**Crystals of three elements, calculated elastic constant C13, transverse speed of sound and elastic constant C33**

The table lists elastic constant C13, transverse speed of sound and elastic constant C33 for 7 crystals of three elements, calculated with r2SCAN in the unnamed plane-wave code.

| crystal | C13 (GPa) | transverse speed of sound (km/s) | C33 (GPa) |
|---|---|---|---|
| K4CdAs2 (R-3m) | 7.42 | 1.7 | 39.54 |
| In2AsN (P-4m2) | 72.05 | 2.3 | 98.43 |
| GaInS3 (R32) | 53.96 | 2.5 | 141.41 |
| Mo2SiP (P-6m2) | 173.39 | 4.3 | 443.22 |
| Zr3HfN4 (I4/mmm) | 117.75 | 4.3 | 565.94 |
| WMoB (P3m1) | 179.86 | 3.7 | 538.23 |
| AuPS4 (I-4) | 27.05 | 1.7 | 23.73 |

The highest elastic constant C13 belongs to WMoB (179.86 GPa), the lowest to K4CdAs2 (7.42 GPa). The elastic constant C13 is mostly higher where the transverse speed of sound is higher. Against this tendency, the transverse speed of sound of Zr3HfN4 exceeds that of WMoB (4.3 km/s against 3.7 km/s), while its elastic constant C13 is lower: 117.75 GPa against 179.86 GPa.